### Values of lattice parameter a and minimum direct gap for crystals of space group Cmmm that contain oxygen

This table lists the lattice parameter a and minimum direct gap of 9 crystals of space group Cmmm that contain oxygen, calculated with SCAN in VASP. The mean atomic mass isn't a calculated result. It follows directly from the formula.

| crystal | a (Å) | minimum direct gap (eV) | mean atomic mass (u) |
|---|---|---|---|
| ZrGeO4 | 6.53 | 1.887 | 37.98 |
| La2YTaO7 | 7.48 | 3.817 | 59.97 |
| TiPbO4 | 6.78 | 1.168 | 53.18 |
| Mg3HgO4 | 6.28 | 1.577 | 42.19 |
| TiGeO4 | 6.38 | 1.669 | 30.75 |
| HfGeO4 | 6.48 | 2.199 | 52.52 |
| Si3SnO8 | 6.01 | 4.285 | 27.58 |
| Si2GeSnO8 | 6.13 | 3.285 | 31.29 |
| HfSnO4 | 6.75 | 2.991 | 60.20 |

There is a general tendency here: the lattice parameter a is mostly larger where the mean atomic mass is higher. Mg3HgO4 and ZrGeO4 go against the trend. With 42.19 u against 37.98 u, Mg3HgO4 has the higher mean atomic mass, yet its lattice parameter a of 6.28 Å is smaller than the 6.53 Å of ZrGeO4. The lattice parameter a ranges from 6.01 Å for Si3SnO8 up to 7.48 Å for La2YTaO7.